Calculations with PW91 in SIESTA 5.4.2 provide the density of states near the Fermi level and work function of the 10 films that contain zirconium shown in the table below. The geometries were not optimised in this step, having previously been relaxed with PBE.

```
crystal          crystal structure                    film  DOS within 0.2 eV of the Fermi level (states/eV per atom)  work function (eV)
ZrTiC2(110)                 P4/mmm                   6.8 Å                                                        0.3               3.850
Zr2SiGe(010)                P2_1/m                   5.8 Å                                                        0.4               3.492
Zr2Ti2NbN5(100)               C2/m                  18.2 Å                                                        0.4               3.722
ZrHfSi2(010)                P2_1/m                   7.6 Å                                                        0.5               3.315
ZrPtSi2(100)                Pmn2_1                   6.1 Å                                                        0.5               4.163
ZrPtGe2(100)                Pmn2_1                   8.2 Å                                                        0.5               3.957
ZrTiSi2(100)                     –  7 Å, Zr at the surface                                                        0.6               3.281
ZrHfN2(010)                   C2/m                   4.8 Å                                                        0.7               3.027
Zr4TiC5(100)                  C2/m                   4.7 Å                                                        1.0               3.205
Zr2Ni(101)                  I4/mcm                   6.1 Å                                                        1.2               2.960
```

At the extremes of the table are ZrPtSi2(100), whose work function of 4.163 eV is the largest work function listed, and Zr2Ni(101), whose work function of 2.960 eV is the smallest work function. The density of states near the Fermi level and the work function move in opposite directions in most cases, though not in every pair of crystals. One departure concerns ZrPtSi2(100) and Zr2SiGe(010). With a density of states near the Fermi level of 0.5 states/eV per atom, ZrPtSi2(100) exceeds Zr2SiGe(010) (0.4 states/eV per atom), while its work function, at 4.163 eV, is larger than that of Zr2SiGe(010), at 3.492 eV.